### Electron affinity, ionisation energy and band gap of films that contain selenium

This table holds calculated electron affinity, ionisation energy and band gap for 12 films that contain selenium. The method is LAK, the program VASP. The crystal structures come from an earlier relaxation with r2SCAN.

| crystal | crystal structure | film | electron affinity (eV) | ionisation energy (eV) | band gap (eV) |
|---|---|---|---|---|---|
| CdSeO4(100) | Pmn2_1 | 13.1 Å | 5.44 | 8.30 | 2.858 |
| Cd2SeS(100) | Pmn2_1 | 8.4 Å | 4.11 | 6.23 | 2.120 |
| BeCd4Te3Se2(010) | Cm | 8.6 Å | 3.64 | 5.77 | 2.128 |
| MgCdSe2(11-20) | R-3m | 3.9 Å | 3.95 | 5.66 | 1.711 |
| ZnHgTeSe(11-20) | P3m1 | 8.6 Å | 4.15 | 5.65 | 1.495 |
| Ge6TeSe5(010) | Cm | 11.9 Å | 4.03 | 5.07 | 1.038 |
| GeSnTeSe(11-20) | R3m | 4.2 Å | 3.77 | 4.84 | 1.074 |
| Cd2Pb3Se5(010) | C2/m | 12.0 Å | 3.33 | 4.84 | 1.509 |
| Pb3TeSe2(001) | Immm | 13.2 Å | 3.45 | 4.77 | 1.317 |
| Pb3Se2S(11-20) | P-3m1 | 8.5 Å | 3.17 | 4.75 | 1.579 |
| Mg3Se2S(10-10) | P-3m1 | 13.1 Å | 3.55 | 4.70 | 1.153 |
| SnPbTeSe(100) | P4/nmm | 6.6 Å | 3.91 | 4.24 | 0.332 |

- Crystals with a higher ionisation energy mostly have a larger band gap as well.
- Compare Ge6TeSe5(010) with Pb3Se2S(11-20): ionisation energy 5.07 eV against 4.75 eV, band gap 1.038 eV against 1.579 eV. The ionisation energy of Ge6TeSe5(010) is higher, and still its band gap is smaller.
- At 2.858 eV, the band gap of CdSeO4(100) is the largest in the table. At 0.332 eV, that of SnPbTeSe(100) is the smallest.